The table lists formation energy and volume per atom for 8 crystals of space group P-6m2 that contain mercury, calculated with PET-MAD-S 1.6 in UPET 0.3.1.

```
crystal      formation energy (eV/atom)  volume per atom (Å³)
Zr4HgGeC2                       -0.8378                  17.3
CdHgPF                          -0.7776                  21.2
MgHgSe2                         -0.7490                  27.1
Hg2AsF                          -0.5417                  23.4
HgCdTe2                         -0.2536                  34.5
Na8InHg3Pb4                     -0.2339                  29.2
Al3Hg                            0.1579                  17.8
Ga5Hg                            0.1728                  19.3
```

No clear trend links the formation energy to the volume per atom in these crystals. Of all crystals here, HgCdTe2 has the largest volume per atom and Zr4HgGeC2 the smallest.